Maximum gap near the Fermi level, distance to the site's neighbours and change in volume per atom of point defects in crystals that contain silicon

For 8 point defects in crystals that contain silicon, the following table gives the maximum gap near the Fermi level, distance to the site's neighbours and change in volume per atom as calculated with r2SCAN in the unnamed code.

```
crystal	crystal structure	defect	max. gap near the Fermi level (eV)	mean distance to neighbours (Å)	change in volume (%)
Si	diamond	6.25% P	0.307	2.3620	-1.392
Si3N4	P6_3/m	O-doped, cell of 42 atoms	4.729	1.7982	0.382
ZnCu2SiSe4	Pmn2_1	12.5% Cd	0.901	2.6363	0.756
Cu2SiS3	Cmc2_1	Se-doped, cell of 36 atoms	1.496	2.3615	0.952
Ag2SiTe3	Cmc2_1	Hg-doped, cell of 36 atoms	0.541	2.8742	1.129
Si5Ge7	C2	20% Ga	0.616	2.4206	1.405
SiC	P6_3mc	2.78% As	2.363	2.1989	2.093
Hf2SiSnO8	I-4m2	Sb-doped, cell of 48 atoms	2.862	1.9386	2.352
```

The distance to the site's neighbours and the maximum gap near the Fermi level mostly pull in opposite directions here: a larger distance to the site's neighbours usually comes with a smaller maximum gap near the Fermi level. Not every crystal fits, though. ZnCu2SiSe4 with 12.5% Cd has a larger distance to the site's neighbours than Si with 6.25% P (2.6363 Å against 2.3620 Å), yet a larger maximum gap near the Fermi level (0.901 eV against 0.307 eV).